The table below lists 10 point defects in crystals that contain germanium with their outward shift of the neighbours, defect formation energy and maximum shift of a host atom, all of them calculated with MACE-MPA-0 in MACE.

| crystal | crystal structure | defect | mean outward shift of neighbours (Å) | defect formation energy (eV) | max. shift of a host atom (Å) |
|---|---|---|---|---|---|
| Si11Ge | C2 | Si vacancy (site 1 of 6), cell of 35 atoms | -0.29 | 2.42 | 0.4 |
| PdIrGe | P4/nmm | Ir vacancy, cell of 23 atoms | -0.14 | 0.10 | 0.5 |
| GeSn | Fmmm | Sn vacancy, +3% biaxial strain in the (001) plane, cell of 35 atoms | -0.13 | 0.66 | 0.4 |
| Si2GeN4 | Cc | N vacancy (site 3 of 4), cell of 27 atoms | -0.01 | 4.29 | 0.1 |
| CoIrSiGe | P2_1 | Ge-on-Si antisite, cell of 32 atoms | 0.03 | 0.77 | 0.1 |
| Mg2GeSnO6 | R3 | Ge-on-Mg antisite (site 1 of 2), cell of 40 atoms | 0.03 | 4.07 | 0.1 |
| GeSn4Te5 | R-3m | Sn-on-Te antisite (site 1 of 3), cell of 30 atoms | -0.10 | 1.10 | 0.1 |
| SiGeSn2 | R3m | Si-on-Ge antisite, cell of 28 atoms | -0.05 | 0.25 | 0.0 |
| SiGeSn2O8 | Cmmm | O vacancy (next to 1 Ge and 2 Sn), cell of 23 atoms | -0.09 | 4.38 | 0.2 |
| GeSnSb4Te8 | P-1 | Ge-on-Sb antisite (site 2 of 2), cell of 28 atoms | -0.08 | 0.04 | 0.2 |

On the whole, the larger the outward shift of the neighbours, the smaller the maximum shift of a host atom, as a rule rather than without fail. Compare the Ge-on-Si antisite in CoIrSiGe with the Si-on-Ge antisite in SiGeSn2. The outward shift of the neighbours is larger for the Ge-on-Si antisite in CoIrSiGe (0.03 Å against -0.05 Å), but the maximum shift of a host atom of the Ge-on-Si antisite in CoIrSiGe is larger (0.1 Å against 0.0 Å). Comparing the Ge-on-Sb antisite in GeSnSb4Te8 with the Sn-on-Te antisite in GeSn4Te5 gives another case that breaks the pattern, since the Ge-on-Sb antisite in GeSnSb4Te8 has the larger outward shift of the neighbours, -0.08 Å compared with -0.10 Å, and yet its maximum shift of a host atom of 0.2 Å is larger than the 0.1 Å of the Sn-on-Te antisite in GeSn4Te5.

The defects here are neutral, and their energies are for atoms exchanged with the pure elements.